For 14 crystals that contain manganese, the formation energy and maximum atomic spin moment given below were calculated with optB88-vdW in SIESTA 5.4.2. The column of mean atomic mass is fixed by the composition and does not depend on the calculations.

```
crystal     structure  mean atomic mass (u)  formation energy (eV/atom)  max. spin moment of an atom (μB)
NaMn2InSe4      I-42m                  70.4                       -0.64                               4.3
Mn2AsBr          P3m1                  66.2                       -0.17                               3.7
Mn2SbBr          P3m1                  77.9                       -0.01                               3.4
Mn3SnO          P-4m2                  59.9                       -0.38                               3.8
MnBiS3           C2/m                  72.0                       -0.65                               2.8
NaMn2InS4       I-42m                  47.0                       -0.91                               4.1
MnBi2Se4         R-3m                 112.7                       -0.42                               4.4
Mn2TeSe         P-6m2                  79.1                       -0.26                               4.2
MnCl2            C2/m                  41.9                       -1.36                               4.6
Mn2FeCo        P4/mmm                  56.2                        0.04                               2.4
Mn2TeS          P-6m2                  67.4                       -0.39                               4.1
MnZnO2         Pmc2_1                  38.1                       -1.63                               4.5
Mn3SnN          P-4m2                  59.5                       -0.26                               2.4
Mn2FePd        P4/mmm                  68.0                        0.04                               3.3
```

Crystals with a higher formation energy tend to have a smaller maximum atomic spin moment. One departure from this trend concerns Mn2TeSe and MnBiS3. Although the formation energy of Mn2TeSe is higher (-0.26 eV/atom versus -0.65 eV/atom), its maximum atomic spin moment is larger (4.2 μB versus 2.8 μB). Comparing MnBi2Se4 with NaMn2InS4 gives a further deviation, since MnBi2Se4 combines the higher formation energy (-0.42 eV/atom, against -0.91 eV/atom for NaMn2InS4) with the larger maximum atomic spin moment (4.4 μB, against 4.1 μB). With a formation energy of -0.64 eV/atom, NaMn2InSe4 nearly matches MnBiS3 at -0.65 eV/atom, yet the maximum atomic spin moment differs markedly, 4.3 μB against 2.8 μB.